Below are the maximum gap near the Fermi level, distance to the site's neighbours and change in volume per atom of 9 point defects in crystals that contain phosphorus, all calculated with r2SCAN in VASP.

| crystal | crystal structure | defect | max. gap near the Fermi level (eV) | mean distance to neighbours (Å) | change in volume (%) |
|---|---|---|---|---|---|
| In5SbP4 | I-4m2 | 12.5% S | 0.20 | 2.6517 | 1.5 |
| Ga3In3As5P | Pmm2 | Cd-doped, cell of 24 atoms | 0.37 | 2.5839 | -0.1 |
| Ga3InAs2P2 | R3m | Ge-doped, cell of 32 atoms | 0.67 | 2.4564 | 0.6 |
| InP | zinc blende | Cd-doped, cell of 32 atoms | 1.04 | 2.5591 | -0.2 |
| CaCd2P2 | P-3m1 | Si-doped, cell of 30 atoms | 1.14 | 2.8034 | 0.4 |
| Al2Ga2As3P | P-4m2 | C-doped, cell of 32 atoms | 1.37 | 2.0145 | -3.4 |
| AlGaAsP | Pmm2 | Cd-doped, cell of 32 atoms | 1.43 | 2.5527 | 1.2 |
| MoPO5 | P4/n | 5% N | 1.56 | 1.6584 | 0.8 |
| AlP | wurtzite | Zn-doped, cell of 36 atoms | 2.23 | 2.3701 | -0.1 |

On the whole, the distance to the site's neighbours falls as the maximum gap near the Fermi level rises in this table. Compare Si-doped CaCd2P2 with Cd-doped Ga3In3As5P. The maximum gap near the Fermi level of Si-doped CaCd2P2 is larger (1.14 eV against 0.37 eV), and still its distance to the site's neighbours of 2.8034 Å is larger than that of Cd-doped Ga3In3As5P, which is 2.5839 Å. In terms of maximum gap near the Fermi level, the range runs from 0.20 eV for In5SbP4 with 12.5% S up to 2.23 eV for Zn-doped AlP. The 4 crystals that contain indium have a mean maximum gap near the Fermi level of 0.57 eV, and the others one of 1.55 eV.